The table holds calculated c-axis lattice thermal conductivity at 300 K and minimum optical phonon frequency for 7 crystals that contain oxygen. The method was r2SCAN, and the program was VASP.

```
crystal            c-axis lattice thermal conductivity at 300 K (W/(m K))  min. optical phonon at Γ (cm⁻¹)
MgCd2O3 (P3m1)                                                          8                               39
AlGaAg2O4 (P-3m1)                                                      26                               56
CdO (wurtzite)                                                         21                               58
BaO (P6_3/mmc)                                                         10                               76
CaAlPO (P6_3mc)                                                        10                               98
MgCd2O3 (P-3m1)                                                         6                               98
MgO (P4_2/mnm)                                                         99                              128
```

There is no clear connection between the minimum optical phonon frequency and the c-axis lattice thermal conductivity at 300 K in these data. MgO has the highest minimum optical phonon frequency in the table, 128 cm⁻¹. The lowest minimum optical phonon frequency belongs to MgCd2O3 (P3m1), with 39 cm⁻¹.